### Films that contain chlorine: electron affinity and band gap

Here we compare 12 films that contain chlorine. For each, the table gives the electron affinity and band gap. These were calculated with HSE06@PBE, using GPAW. Before these calculations, all structures had been relaxed with PBEsol.

| crystal | crystal structure | film | electron affinity (eV) | band gap (eV) |
|---|---|---|---|---|
| Na2MgCl4(100) | Pbam | 6.9 Å | 2.7 | 5.3 |
| Cs2TeCl6(111) | Fm-3m | 6.0 Å | 3.0 | 3.6 |
| Al2Ga2SbP2Cl3(100) | – | 10 Å, Sb at the surface | 3.4 | 2.0 |
| PbCl2(010) | Pnma | 9.0 Å | 3.2 | 4.5 |
| ZnCl2(100) | Pna2_1 | 12.8 Å | 3.5 | 4.7 |
| BaPCl(010) | Cc | 4.7 Å | 2.2 | 2.0 |
| NaLiCl2(11-20) | R-3m | 5.6 Å | 1.6 | 5.6 |
| KNaCl2(110) | – | 9 Å, Na at the surface | 1.9 | 5.4 |
| Na2HCl(11-20) | R-3m | 3.7 Å | 1.2 | 4.4 |
| CsCl(110) | CsCl type | 11.5 Å | 0.8 | 5.7 |
| Si3Cl(0001) | – | 10 Å, H-capped, Cl at the surface | 4.5 | 1.4 |
| BiSeCl(001) | Pnma | 11.2 Å | 4.0 | 2.4 |

The band gap and the electron affinity tend to move in opposite directions. A larger band gap mostly comes with a smaller electron affinity. One exception is ZnCl2(100) against BaPCl(010). ZnCl2(100) has the larger band gap (4.7 eV against 2.0 eV). Yet its electron affinity is larger: 3.5 eV against 2.2 eV. The range of the band gap runs from 1.4 eV for Si3Cl(0001) to 5.7 eV for CsCl(110).